Results for crystals that contain tellurium: band gaps

The table below lists the band gaps of 10 crystals that contain tellurium, which we calculate with PBE+D4 in VASP 6.6.1. The calculations start from crystal structures relaxed with PBE+D3(BJ). We take the mean atomic mass directly from the formula rather than from the calculations.

| crystal | structure | band gap (eV) | mean atomic mass (u) |
|---|---|---|---|
| Al2TeSe | R3m | 0.82 | 65.1 |
| Al7GaTe4Se4 | R3m | 0.59 | 67.8 |
| Ga6In6TeSe9S2 | P31m | 0.55 | 83.7 |
| Ga5In3TeSe7 | Cm | 0.46 | 85.8 |
| Ga4TeSe3 | P3m1 | 0.43 | 80.4 |
| In6TeSe2S3 | Cm | 0.39 | 89.2 |
| BiSbTe2S | R3m | 0.39 | 123.6 |
| Bi8Te9 | R-3m | 0.00 | 165.9 |
| GaTe | P6_3/mmc | 0.00 | 98.7 |
| InSbTe3 | R3m | 0.00 | 123.9 |

Crystals with a larger band gap tend to have a lower mean atomic mass, though the relation is not strict. An exception is Ga6In6TeSe9S2: its band gap of 0.55 eV is larger than that of Ga4TeSe3 (0.43 eV), while its mean atomic mass of 83.7 u is higher than that of Ga4TeSe3 (80.4 u). Splitting the table, we find a mean band gap of 0.54 eV for the 6 crystals that contain selenium and of 0.10 eV for the rest.